### Point defects in crystals that contain silicon and their calculated change in volume per atom and distance to the site's neighbours

Using PBEsol in VASP 6.6.1, we obtain the change in volume per atom and distance to the site's neighbours of 13 point defects in crystals that contain silicon. The table below lists the results.

```
crystal,crystal structure,defect,change in volume (%),mean distance to neighbours (Å)
SiGe4Sn3,Cm,"Bi-doped, cell of 32 atoms",1.0,2.791
SiGe2Sn,P-4m2,12.5% Sb,3.8,2.719
HfPdSi,Pnma,"Ga-doped, cell of 24 atoms",0.6,2.667
Si3Pb,R3m,4.76% As,0.6,2.614
SiSn,zinc blende,"As-doped, cell of 32 atoms",-0.7,2.488
ZnSiAs2,I-42d,"Ge-doped, cell of 32 atoms",0.6,2.435
MnFe2Si,Heusler,"Cu-doped, cell of 32 atoms",-0.2,2.428
CaSi2,R-3m,"Al-doped, cell of 24 atoms",1.4,2.400
Si3Ge,P2/m,"P-doped, cell of 32 atoms",-0.5,2.340
SiC,wurtzite,"25% Sb, −0.75% biaxial strain in the (0001) plane",14.2,2.323
TiSiC2,P3m1,16.7% In,3.9,2.167
Si5Ge7,R3,14.3% N,-9.6,2.051
LaLuSi2O7,C2,16.7% Al,1.0,1.759
```

In this table, the distance to the site's neighbours does not follow the change in volume per atom in any clear way. The 3 crystals that contain tin have a mean distance to the site's neighbours of 2.666 Å, the others a mean of 2.318 Å.